Calculations with r2SCAN, performed in VASP, yield the net spin moments per atom of the 15 crystals of four elements listed below. The crystal structures had previously been relaxed with PBE+U. Unlike the other columns, the mean atomic mass is obtained from the formula and not from calculation.

<table>
<tr><th>crystal</th><th>structure</th><th>net moment per atom (μB)</th><th>mean atomic mass (u)</th></tr>
<tr><td>KTlCoO2</td><td>C2/c</td><td>0.00</td><td>66.9</td></tr>
<tr><td>La3NiPbO8</td><td>Cmcm</td><td>0.23</td><td>62.4</td></tr>
<tr><td>CsBaCrO3</td><td>Cmce</td><td>0.50</td><td>61.7</td></tr>
<tr><td>RbNiRe2O8</td><td>P-3</td><td>0.08</td><td>53.7</td></tr>
<tr><td>Ba3VFeO7</td><td>I4mm</td><td>0.00</td><td>52.6</td></tr>
<tr><td>Ba3VBO7</td><td>P6_3mc</td><td>0.00</td><td>48.8</td></tr>
<tr><td>Rb3FeCo2F9</td><td>P6_3/mmc</td><td>0.40</td><td>40.1</td></tr>
<tr><td>Sr2VFeO6</td><td>I4/m</td><td>0.00</td><td>37.8</td></tr>
<tr><td>V3Cu2MoO8</td><td>C2/m</td><td>0.00</td><td>36.0</td></tr>
<tr><td>VZnCoO4</td><td>P4_122</td><td>0.00</td><td>34.2</td></tr>
<tr><td>ScCoNiO4</td><td>Pmc2_1</td><td>0.57</td><td>32.4</td></tr>
<tr><td>RbKVF6</td><td>P2_1</td><td>0.11</td><td>32.2</td></tr>
<tr><td>Li2Zr2MnF14</td><td>C2/m</td><td>0.16</td><td>27.2</td></tr>
<tr><td>SrCrB2O6</td><td>P-1</td><td>0.20</td><td>25.7</td></tr>
<tr><td>MgNiB3O7</td><td>Cmme</td><td>0.08</td><td>19.0</td></tr>
</table>

The mean net spin moment per atom is 0.02 μB over the 6 crystals that contain vanadium and 0.25 μB over the remaining ones. For the crystals in the table, the mean atomic mass does not follow the net spin moment per atom in any evident way.